Calculated elastic constant C12 and transverse speed of sound across crystals of space group P-6m2

This table covers 7 crystals of space group P-6m2. Its columns show the elastic constant C12 and transverse speed of sound. Each value is the result of a calculation with PET-OMat-S, done in UPET 0.3.1.

| crystal | C12 (GPa) | transverse speed of sound (km/s) |
|---|---|---|
| TiZnIn2N4 | 161 | 2.848 |
| KHgCO3F | 46 | 1.828 |
| Sr3Te2Se | 22 | 2.054 |
| Ta5MoN6 | 196 | 3.844 |
| V5MoN6 | 173 | 5.911 |
| Nb5MoN6 | 229 | 4.522 |
| InCu2Sb | 70 | 1.959 |

As a rule, the elastic constant C12 goes up with the transverse speed of sound. It is a tendency, not a law. Not every crystal fits. Sr3Te2Se has a higher transverse speed of sound than KHgCO3F, 2.054 km/s against 1.828 km/s. Yet its elastic constant C12 is lower, 22 GPa against 46 GPa.